Crystals with the fcc structure: computed density and lattice parameter a

The table below gives the density and lattice parameter a of 11 crystals with the fcc structure, all calculated with RPBE in VASP. Volumes from RPBE are usually slightly larger than measured ones, which makes the densities slightly too low.

| crystal | density (g/cm³) | a (Å) |
|---|---|---|
| Mg | 1.70 | 4.563 |
| La | 5.88 | 5.395 |
| Se | 6.24 | 4.380 |
| Yb | 7.50 | 5.352 |
| Nb | 8.10 | 4.240 |
| Fe | 8.86 | 3.473 |
| Mo | 9.78 | 4.024 |
| Pd | 11.16 | 3.986 |
| Rh | 11.95 | 3.854 |
| Ta | 15.68 | 4.248 |
| Re | 20.42 | 3.927 |

There is a tendency for the density to be lower in crystals whose lattice parameter a is larger. An exception is Ta: its lattice parameter a is larger than that of Fe (4.248 Å against 3.473 Å), yet its density is higher (15.68 g/cm³ against 8.86 g/cm³). Close in lattice parameter a (3.986 Å for Pd, 3.927 Å for Re), the two differ clearly in density: 11.16 g/cm³ and 20.42 g/cm³. The lattice parameter a is largest for La (5.395 Å) and smallest for Fe (3.473 Å).